# Films with (110) faces: calculated surface energy and mean nearest-neighbour distance

The table gives the surface energy and mean nearest-neighbour distance of 7 films with (110) faces, all of which I computed at the r2SCAN level using the unnamed plane-wave code.

| crystal | crystal structure | film | surface energy (J/m²) | mean nearest-neighbour distance (Å) |
|---|---|---|---|---|
| NbRuSb(110) | half-Heusler | 4.4 Å | 1.9 | 2.448 |
| IrRuSi2(110) | P4/mmm | 6.3 Å | 0.8 | 2.485 |
| ScRh(110) | CsCl type | 6.8 Å | 1.8 | 2.722 |
| GaAlP2(110) | Pmc2_1 | 10.0 Å | 0.9 | 2.314 |
| Mo(110) | bcc | 6.6 Å | 3.1 | 2.661 |
| Ac(110) | fcc | 9.8 Å | 0.7 | 3.924 |
| ZnCdO2(110) | P4/mmm | 11.5 Å | 0.6 | 2.179 |

Sorting the crystals by surface energy reveals no clear pattern in the mean nearest-neighbour distance. Of all entries, Mo(110) has the highest surface energy (3.1 J/m²) and ZnCdO2(110) the lowest (0.6 J/m²).